Below are transverse speed of sound, shear modulus and Poisson's ratio of 12 crystals that contain rhodium. The values come from MACE-MPA-0 calculations run in MACE 0.3.16.

```
crystal       structure  transverse speed of sound (km/s)  shear modulus (GPa)  Poisson's ratio
PtRhPb4            Cmme                               1.2                 20.4           0.3705
Hf2VRh         I4_1/amd                               2.1                 55.6           0.3174
FeRh          CsCl type                               2.5                 59.6           0.3632
AuRh3        Cu3Au type                               2.5                 89.8           0.3099
Pd2RhIr            C2/m                               2.7                104.8           0.3080
Al3NiRhIr          P3m1                               2.8                 70.0           0.3436
NiRh2              Immm                               3.1                108.4           0.3073
Rh3Mo        Cu3Au type                               3.8                167.0           0.2611
Ti5Al6Rh         P4/mmm                               4.0                 71.2           0.2687
Al6CoRh3Ru2        Pmmm                               4.0                124.5           0.2415
Co3RhSi4             R3                               4.1                117.0           0.2907
Al2RhRu          P4/mmm                               4.1                134.1           0.2302
```

As a rule, the shear modulus is lower in crystals whose Poisson's ratio is higher. Pd2RhIr and Ti5Al6Rh go against this tendency. Pd2RhIr has the higher Poisson's ratio (0.3080 against 0.2687), yet its shear modulus is higher: 104.8 GPa against 71.2 GPa. Of all entries, Rh3Mo shows the highest shear modulus (167.0 GPa) and PtRhPb4 the lowest (20.4 GPa).